## Calculated density, maximum zone-centre phonon frequency without LO shift, volume per atom and minimum optical phonon frequency of crystals that contain lead

This table contains calculated density, maximum zone-centre phonon frequency without LO shift, volume per atom and minimum optical phonon frequency for 9 crystals that contain lead. Method: rVV10. Code: unnamed code.

```
crystal,structure,density (g/cm³),"max. phonon at Γ, no LO shift (cm⁻¹)",volume per atom (Å³),min. optical phonon at Γ (cm⁻¹)
ScPbAsBr2,P-6m2,4.27,305.7,37.901,-77.50
AgPbSeBr,P4/nmm,5.24,165.9,37.562,-71.53
PbBiAsI2,P-6m2,5.47,180.6,45.243,-39.52
AlSiPbH,P3m1,5.58,1344.3,19.586,-53.28
SiPbTeC,R3m,5.69,885.8,27.375,52.84
SiSnPbC,R3m,7.33,710.8,20.726,29.74
PbTiO3,P4mm,7.39,704.8,13.624,100.46
SnPbO2,P4mm,7.59,413.2,19.569,95.40
Pb2SeO,P-4m2,8.47,156.8,24.951,-152.66
```

- Extremes of volume per atom: maximum 45.243 Å³ (PbBiAsI2), minimum 13.624 Å³ (PbTiO3).
- Crystals with a higher density tend to have a smaller volume per atom.
- An exception is Pb2SeO: its density is higher than that of AlSiPbH (8.47 g/cm³ against 5.58 g/cm³), yet its volume per atom is larger (24.951 Å³ against 19.586 Å³).
- Density is the mean atomic mass divided by the volume per atom. For Pb2SeO the mean atomic mass is 127 u, for AlSiPbH it is 66 u. This difference outweighs the larger volume per atom of Pb2SeO, so Pb2SeO is the denser crystal.
- Mean volume per atom: 19.381 Å³ for the 3 crystals that contain oxygen, 31.399 Å³ for the rest.

In the table of phonon frequencies, negative values denote imaginary frequencies. An imaginary frequency indicates that the structure is not stable in this form.